## Point defects in crystals that contain palladium: distance to the site's neighbours and maximum atomic spin moment

The 8 point defects in crystals that contain palladium in the table below are compared by their distance to the site's neighbours and maximum atomic spin moment, which were computed with the unnamed plane-wave code at the PBEsol level.

```
crystal      crystal structure                      defect  mean distance to neighbours (Å)  max. spin moment of an atom (μB)
MnInPd2Rh2                  Pm                      25% Au                            2.769                               3.5
MnPdGe                   P-62m  Mo-doped, cell of 27 atoms                            2.809                               3.5
MnFe2Ni5Pd4               Pmm2                      20% Co                            2.558                               3.4
FePd3               Cu3Au type                    12.5% Ni                            2.704                               3.3
Fe3CoNi4Pd4               Pmm2                    16.7% Mn                            2.574                               3.2
Fe3Co5Pd2                 P3m1                    16.7% Al                            2.555                               2.7
Ni5Pd                     C2/m  Ag-doped, cell of 36 atoms                            2.599                               0.7
CoPdSi                   P-62m  Ge-doped, cell of 27 atoms                            2.403                               0.5
```

The distance to the site's neighbours ranges from 2.403 Å for Ge-doped CoPdSi, which has the smallest distance to the site's neighbours, up to 2.809 Å for Mo-doped MnPdGe, which has the largest distance to the site's neighbours. In most cases, the crystals with a larger maximum atomic spin moment are also the ones whose distance to the site's neighbours is larger, so the two properties tend to rise together.

Not all crystals fit this pattern, as the case of MnFe2Ni5Pd4 with 20% Co and Ag-doped Ni5Pd shows: the maximum atomic spin moment of MnFe2Ni5Pd4 with 20% Co is larger (3.4 μB against 0.7 μB), while its distance to the site's neighbours is smaller (2.558 Å against 2.599 Å). The mean distance to the site's neighbours of the other crystals is 2.688 Å, while the 3 that contain cobalt reach a mean of 2.511 Å.